Calculations with r2SCAN in GPAW 26.7.0 give the substitution energy and gap between filled and empty levels of 9 bismuth-doped crystals that contain arsenic, collected in the table below.

| crystal | crystal structure | defect | substitution energy (eV) | gap between filled and empty levels (eV) |
|---|---|---|---|---|
| CdAs2 | I4_122 | Bi-doped, cell of 24 atoms | 0.505 | 0.5 |
| Al4SbAs3 | Pmm2 | Bi-doped, cell of 32 atoms | 0.673 | 1.0 |
| Ga3CuAs2Te2 | P-4m2 | Bi-doped, cell of 32 atoms | 1.052 | 0.2 |
| CdSnAs2 | I-42d | Bi-doped, cell of 32 atoms | 1.161 | 0.0 |
| GaAs | wurtzite | Bi-doped, cell of 48 atoms | 1.253 | 0.8 |
| B5Sb2AsP2 | R3m | Bi-doped, cell of 30 atoms | 1.305 | 0.5 |
| Ga3AlAs4 | P3m1 | Bi-doped, cell of 32 atoms | 1.353 | 0.8 |
| Ga2CuAsSe2 | I-4m2 | Bi-doped, cell of 30 atoms | 1.893 | 0.0 |
| BAs | zinc blende | Bi-doped, cell of 54 atoms | 2.632 | 1.3 |

Knowing the gap between filled and empty levels of a crystal here says little about its substitution energy. Only neutral defects are considered, and the energies count atoms as exchanged with the pure elements.